### Calculated density of states near the Fermi level and work function of films with (001) faces

Using GPAW 26.7.0 with PBEsol, we computed the density of states near the Fermi level and work function of 7 films with (001) faces, and the table reports the results. All structures used here were relaxed beforehand with LDA.

| crystal | crystal structure | film | DOS within 0.2 eV of the Fermi level (states/eV per atom) | work function (eV) |
|---|---|---|---|---|
| Nb2W3Mo2(001) | C2/m | 14.0 Å | 0.706 | 4.10 |
| ZrS(001) | P4/nmm | 5.4 Å | 0.626 | 3.31 |
| TiSiGe(001) | C2/c | 10.7 Å | 0.618 | 3.94 |
| VO2(001) | P4_2/mnm | 4.1 Å | 0.611 | 4.62 |
| CuS(001) | Cmcm | 21.1 Å | 0.223 | 3.76 |
| ScSb(001) | rock salt | 11.5 Å | 0.196 | 4.33 |
| HfC(001) | rock salt | 4.6 Å | 0.132 | 3.09 |

The largest work function in the table belongs to VO2(001) (4.62 eV), and the smallest to HfC(001) (3.09 eV). Sorting the crystals by density of states near the Fermi level does not bring any clear order into their work functions.